**Young's modulus, longitudinal speed of sound and elastic constant C12 of crystals of three elements**

Each row of the table is one of 12 crystals of three elements. The columns hold Young's modulus, longitudinal speed of sound and elastic constant C12. These were obtained from calculations with PET-OMat-S in UPET.

| crystal | Young's modulus (GPa) | longitudinal speed of sound (km/s) | C12 (GPa) |
|---|---|---|---|
| Ba3SeS2 (P-3m1) | 58 | 4.0 | 22 |
| Zn7Te5Se2 (R3m) | 55 | 3.7 | 31 |
| GaIn2P3 (P3m1) | 88 | 4.9 | 39 |
| KZnF3 (cubic perovskite) | 84 | 5.5 | 47 |
| Mn3CuAg2 (P3m1) | 95 | 4.0 | 53 |
| CuAu3Sn4 (P-3m1) | 62 | 3.1 | 58 |
| Sc3In2N5 (I4/mmm) | 286 | 7.5 | 64 |
| Mn3InC (Pm-3m) | 150 | 4.9 | 68 |
| Co2AgPd (P-6m2) | 148 | 4.7 | 119 |
| Ta2NbCo9 (P-3m1) | 297 | 5.7 | 139 |
| FeNi2Pt (R3m) | 224 | 5.0 | 142 |
| FeNi6Pd (P4/mmm) | 224 | 5.7 | 155 |

In this table, a higher elastic constant C12 tends to go with a higher Young's modulus. The tendency has exceptions. Compare CuAu3Sn4 with GaIn2P3. The elastic constant C12 is 58 GPa for CuAu3Sn4 and 39 GPa for GaIn2P3, so it is higher for CuAu3Sn4. The Young's modulus is 62 GPa for CuAu3Sn4 and 88 GPa for GaIn2P3, which is lower for CuAu3Sn4. For Ta2NbCo9, the Young's modulus is 297 GPa. No other crystal in the table reaches this value. At the other end, Zn7Te5Se2 has the lowest Young's modulus, 55 GPa.